Maximum gap near the Fermi level, defect formation energy and maximum shift of a host atom for gallium vacancies

We calculated the maximum gap near the Fermi level, defect formation energy and maximum shift of a host atom for 8 gallium vacancies with PBEsol in VASP, and the results are listed below.

| crystal | crystal structure | defect | max. gap near the Fermi level (eV) | defect formation energy (eV) | max. shift of a host atom (Å) |
|---|---|---|---|---|---|
| GaBO3 | R-3c | Ga vacancy, cell of 39 atoms | 4.24 | 10.2 | 0.14 |
| AlGaO3 | R3c | Ga vacancy, cell of 39 atoms | 3.69 | 9.1 | 0.21 |
| ZnGa2O4 | spinel | Ga vacancy, cell of 27 atoms | 2.09 | 9.1 | 0.19 |
| GaCuO2 | R-3m | Ga vacancy, cell of 27 atoms | 1.42 | 6.2 | 0.19 |
| Sc3Ga2N5 | C2/m | Ga vacancy, cell of 29 atoms | 1.35 | 5.2 | 0.21 |
| AlGa5P6 | Pm | Ga vacancy (site 4 of 5), cell of 23 atoms | 1.23 | 4.2 | 0.18 |
| GaP | wurtzite | Ga vacancy, cell of 35 atoms | 1.14 | 4.2 | 0.24 |
| Al2Ga2SbAs3 | R3m | Ga vacancy (next to 4 As), cell of 31 atoms | 0.34 | 2.8 | 0.23 |

Of all the crystals in the table, the Ga vacancy in GaBO3 has the largest maximum gap near the Fermi level, 4.24 eV, and the Ga vacancy in Al2Ga2SbAs3 has the smallest, 0.34 eV. There is a tendency here: a higher defect formation energy usually goes along with a larger maximum gap near the Fermi level.

The defects are neutral. Their energies assume that atoms are exchanged with the pure elements.